**Results for crystals of the Cu3Au type: lattice parameter a and formation energy**

So far I have finished 16 crystals of the Cu3Au type. The table shows their lattice parameter a and formation energy, all calculated with PBEsol in the unnamed code.

| crystal | a (Å) | formation energy (eV/atom) |
|---|---|---|
| AgPt3 | 3.940 | 0.0316 |
| La3Pb | 4.987 | -0.4256 |
| PdPt3 | 3.904 | -0.0281 |
| Rh3Ru | 3.776 | 0.0355 |
| Th3Sc | 4.879 | 0.0497 |
| CoAg3 | 3.939 | 0.3891 |
| CoAu3 | 3.966 | 0.2545 |
| IrRu3 | 3.782 | 0.0228 |
| CoCu3 | 3.543 | 0.1869 |
| Ca3Pb | 4.992 | -0.4194 |
| Ni3Si | 3.461 | -0.5290 |
| Cu3Au | 3.712 | -0.0432 |
| Zr3Al | 4.329 | -0.3221 |
| CuMo3 | 3.851 | 0.1855 |
| Cu3Pt | 3.667 | -0.1318 |
| Pt3Sn | 4.006 | -0.4028 |

Knowing the lattice parameter a of a crystal here tells me little about its formation energy. I find the highest formation energy for CoAg3, at 0.3891 eV/atom, and the lowest formation energy for Ni3Si, at -0.5290 eV/atom. The lattice parameter a of PdPt3, 3.904 Å, is close to that of CoAg3, 3.939 Å. The formation energy is not, since I get -0.0281 eV/atom and 0.3891 eV/atom.